The table below collects the mean nearest-neighbour distance and surface energy of 7 films with (11-20) faces, all of which were calculated at the PET-OMAD-S level with UPET 0.3.1.

\begin{tabular}{lrrrr}
\hline
crystal & crystal structure & film & mean nearest-neighbour distance (Å) & surface energy (J/m²) \\
\hline
NbN(11-20) & WC type & 5.9 Å & 2.0963 & 2.789 \\
HfTiN2(11-20) & P-6m2 & 9.2 Å & 2.0731 & 2.619 \\
ZrTi2C(11-20) & P6\_3/mmc & 4.5 Å & 2.2491 & 2.319 \\
GaP(11-20) & R-3m & 3.9 Å & 2.2430 & 0.846 \\
GaInAsP(11-20) & P3m1 & 4.1 Å & 2.3830 & 0.542 \\
In3SbAs2(11-20) & P3m1 & 6.6 Å & 2.6650 & 0.477 \\
CdSnTe2(11-20) & R-3m & 4.4 Å & 2.8213 & 0.195 \\
\hline
\end{tabular}

In most of these crystals a larger mean nearest-neighbour distance is matched by a lower surface energy, although this holds as a tendency rather than a rule. A counterexample is provided by NbN(11-20), whose mean nearest-neighbour distance is larger than that of HfTiN2(11-20) (2.0963 Å against 2.0731 Å) while its surface energy is higher (2.789 J/m² against 2.619 J/m²). The largest mean nearest-neighbour distance in the set belongs to CdSnTe2(11-20) (2.8213 Å), and the smallest to HfTiN2(11-20) (2.0731 Å).